Calculations with RPBE, run in SIESTA, gave the formation energy, mean nearest-neighbour distance and band gap of 21 crystals of space group P4/mmm that contain oxygen, which are listed in the table. The mean atomic mass in the table was not a result of the calculations but followed from the formula of each crystal.

```
crystal    formation energy (eV/atom)  mean nearest-neighbour distance (Å)  band gap (eV)  mean atomic mass (u)
RbLaHf2O6                       -3.25                               2.2489          3.318                  67.7
Mg3ZnO4                         -2.39                               2.1532          2.519                  25.3
KNaTa2O6                        -2.59                               2.1707          2.103                  52.0
BaHfSO2                         -2.71                               2.4030          2.019                  76.0
CaTi2PbO6                       -2.63                               2.1288          1.830                  43.9
SrTi2PbO6                       -2.67                               2.1530          1.808                  48.7
BaTi2PbO6                       -2.64                               2.1749          1.771                  53.6
RbLaTi2O6                       -3.02                               2.1457          1.685                  41.6
Na2TaNbO6                       -2.57                               2.1630          1.545                  41.6
K2TaNbO6                        -2.59                               2.1906          1.433                  44.8
HfPbSO2                         -1.95                               2.3625          1.409                  89.9
RbLaSn2O6                       -2.00                               2.2512          0.493                  55.8
Ca2ScAuO4                       -2.06                               2.2560          0.000                  48.3
Sr2TiNbO6                       -3.04                               2.1631          0.000                  41.2
Ca2InAuO4                       -1.53                               2.2990          0.000                  57.0
Ca2GaAuO4                       -1.60                               2.2419          0.000                  51.4
SnPbSO2                         -0.72                               2.3862          0.000                  78.0
Re2MoO9                         -1.75                               1.8871          0.000                  51.0
Ca2AlAuO4                       -1.76                               2.2047          0.000                  46.0
W2MoO9                          -2.04                               1.9200          0.000                  50.6
ZnCdO2                          -1.18                               2.3047          0.000                  52.4
```

On the whole, the formation energy was lower where the band gap was larger, although the tendency was not strict. Comparing Mg3ZnO4 with Sr2TiNbO6 went against the tendency: the band gap of Mg3ZnO4 was larger (2.519 eV against 0.000 eV), yet its formation energy was higher (-2.39 eV/atom against -3.04 eV/atom).

The tendency was also broken by KNaTa2O6 and RbLaTi2O6. At 2.103 eV, the band gap of KNaTa2O6 was larger than the 1.685 eV of RbLaTi2O6, but the formation energy of KNaTa2O6, at -2.59 eV/atom, was higher than the -3.02 eV/atom found for RbLaTi2O6. The band gap decreased step by step along CaTi2PbO6 1.830 eV, SrTi2PbO6 1.808 eV, BaTi2PbO6 1.771 eV, where only one element changed, going down its group. A mean band gap of 2.249 eV was found for the 3 crystals that contain hafnium, and one of 0.844 eV for all others.